### Densities of states near the Fermi level of crystals of three elements

LDA calculations in VASP 6.6.1 gave the densities of states near the Fermi level listed here for 9 crystals of three elements. Before these calculations, the structures were relaxed using PBEsol. Mean atomic mass comes from the formula, not from the calculations.

| crystal | DOS within 0.2 eV of the Fermi level (states/eV per atom) | mean atomic mass (u) |
|---|---|---|
| Fe5Ni4Pt (P4/mmm) | 0.76 | 71 |
| LaMg2Ni (Cmcm) | 0.61 | 62 |
| TiNbS4 (R-3m) | 0.61 | 45 |
| Ni2BiAs (P-6m2) | 0.61 | 100 |
| PdSiGe (P4/nmm) | 0.46 | 69 |
| MgCuO2 (P-6m2) | 0.45 | 30 |
| Ti2WGe6 (C222) | 0.32 | 79 |
| Ag3Au3Sb2 (P-6m2) | 0.29 | 145 |
| Al2PN (R-3m) | 0.20 | 25 |

The density of states near the Fermi level is highest for Fe5Ni4Pt, at 0.76 states/eV per atom, and lowest for Al2PN, at 0.20 states/eV per atom. These data show no clear trend of mean atomic mass with density of states near the Fermi level.